**Substitution energy, density of states near the Fermi level and change in volume per atom of point defects in crystals that contain nickel**

Using VASP 6.6.1 with PBEsol, we obtained the substitution energy, density of states near the Fermi level and change in volume per atom of 18 point defects in crystals that contain nickel, listed in the table below.

\begin{tabular}{lrrrrr}
\hline
crystal & crystal structure & defect & substitution energy (eV) & DOS within 0.4 eV of the Fermi level (states/eV per atom) & change in volume (\%) \\
\hline
CaNiH3 & cubic perovskite & Cd-doped, cell of 35 atoms & 2.88 & 0.16 & -1.4 \\
NiPdSi & P-62m & Zn-doped, cell of 27 atoms & 2.02 & 0.37 & 0.8 \\
Ni3Si & Cu3Au type & Ag-doped, cell of 32 atoms & 1.73 & 0.48 & 2.1 \\
CoNiSi4 & R-3m & In-doped, cell of 24 atoms & 1.60 & 0.22 & 3.2 \\
NiPd2PtSi2 & P-4m2 & Au-doped, cell of 24 atoms & 1.35 & 0.45 & 0.9 \\
Al3NiPt & P3m1 & Co-doped, cell of 30 atoms & 1.28 & 0.27 & -1.5 \\
MnNi2Sb & Heusler & Al-doped, cell of 32 atoms & 1.28 & 0.54 & 1.8 \\
NbAlNi2 & Heusler & Mn-doped, cell of 32 atoms & 0.71 & 0.72 & -1.0 \\
In3Ni2 & P-3m1 & Pb-doped, cell of 30 atoms & 0.69 & 0.34 & 0.8 \\
NiSi & Pmmn & Ge-doped, cell of 32 atoms & 0.68 & 0.29 & 0.9 \\
ZnAl4Ni & I422 & Fe-doped, cell of 24 atoms & 0.55 & 0.40 & -0.2 \\
NiSbS & P2\_13 & Cl-doped, cell of 24 atoms & 0.54 & 0.42 & 1.2 \\
YNi5 & P6/mmm & Hf-doped, cell of 36 atoms & 0.12 & 1.19 & -1.0 \\
Ni2Si & Pnma & Co-doped, cell of 24 atoms & 0.08 & 0.43 & -0.2 \\
Zr4Ni2N & Fd-3m & Ti-doped, cell of 28 atoms & -0.06 & 0.99 & -1.4 \\
NiSe & NiAs type & Al-doped, cell of 32 atoms & -0.46 & 0.66 & 1.6 \\
ZrNi2 & cubic Laves & Pt-doped, cell of 24 atoms & -0.90 & 1.02 & 1.7 \\
FeCo3Ni3Pt & P-4m2 & Al-doped, cell of 32 atoms & -1.54 & 1.09 & 0.6 \\
\hline
\end{tabular}

In-doped CoNiSi4 reaches the largest change in volume per atom in the table (3.2 %), while Co-doped Al3NiPt has the smallest (−1.5 %). The change in volume per atom and the substitution energy show no clear relation in this table. Crystals that contain aluminium (3 in the table) reach a mean change in volume per atom of −0.9 %, compared with 0.8 % for the rest.